For 13 point defects in crystals that contain hafnium, the density of states near the Fermi level and defect formation energy were calculated at the PBEsol level using GPAW 26.7.0. The results are collected in the following table.

| crystal | crystal structure | defect | DOS within 0.4 eV of the Fermi level (states/eV per atom) | defect formation energy (eV) |
|---|---|---|---|---|
| HfTaC2 | P4/mmm | Hf vacancy, cell of 31 atoms | 0.3 | 7.01 |
| Zr4HfN5 | I4/m | Zr vacancy, cell of 29 atoms | 0.3 | 3.09 |
| ZrHf6InN8 | Fm-3m | Zr-on-Hf antisite, cell of 32 atoms | 0.3 | -0.17 |
| HfGe2 | Cmcm | H interstitial, cell of 31 atoms | 0.3 | 1.01 |
| HfAl3 | I4/mmm | Al vacancy (site 2 of 3), cell of 31 atoms | 0.3 | 1.91 |
| Hf4Al2CN | P-3m1 | Al interstitial, cell of 33 atoms | 0.3 | 0.43 |
| Hf2InC | P6_3/mmc | C vacancy, cell of 31 atoms | 0.3 | 3.43 |
| HfTiNbN3 | I4mm | Nb-on-Ti antisite, cell of 30 atoms | 0.4 | 1.27 |
| HfRuP | P-62m | P vacancy (next to 6 Hf and 3 Ru), cell of 26 atoms | 0.5 | 4.30 |
| Ba3HfPb2O9 | P4/mmm | Ba vacancy (site 1 of 2), cell of 29 atoms | 0.7 | 8.98 |
| HfNi2PdGe2 | P4mm | Ni-on-Hf antisite, cell of 24 atoms | 0.7 | 1.28 |
| HfMo2 | cubic Laves | Mo vacancy, cell of 23 atoms | 0.8 | 3.16 |
| Zr3Hf | P-6m2 | Zr-on-Hf antisite, cell of 36 atoms | 1.0 | 0.00 |

No clear trend connects the density of states near the Fermi level with the defect formation energy for these crystals. Of all entries, the Ba vacancy in Ba3HfPb2O9 has the highest defect formation energy (8.98 eV) and the Zr-on-Hf antisite in ZrHf6InN8 the lowest (-0.17 eV). The defect energies are for neutral defects, with atoms exchanged with the pure elements.